### Calculated volume per atom and density of states near the Fermi level of crystals of four elements

Listed here are 9 crystals of four elements together with their volume per atom and density of states near the Fermi level, each obtained from a PBEsol calculation in the unnamed plane-wave code.

| crystal | volume per atom (Å³) | DOS within 0.2 eV of the Fermi level (states/eV per atom) |
|---|---|---|
| HfTiWC2 (R3m) | 12.3 | 0.330 |
| Ba2VMnSb4 (I-4m2) | 28.5 | 0.745 |
| Ni2Pt2SiGe (P4mm) | 13.0 | 0.129 |
| W2MoSi4Ge2 (Fmm2) | 13.9 | 0.123 |
| SmCoPF (P4/nmm) | 14.7 | 2.319 |
| LaYCu2Sb4 (P4mm) | 23.0 | 0.309 |
| TiTaAlC (P6_3mc) | 13.8 | 0.336 |
| AlGa2SbN2 (Imm2) | 17.1 | 0.216 |
| NbWSi2C4 (P3m1) | 11.7 | 0.352 |

Of all entries, W2MoSi4Ge2 has the lowest density of states near the Fermi level at 0.123 states/eV per atom, and SmCoPF the highest at 2.319 states/eV per atom. The density of states near the Fermi level does not follow the volume per atom in any clear way here.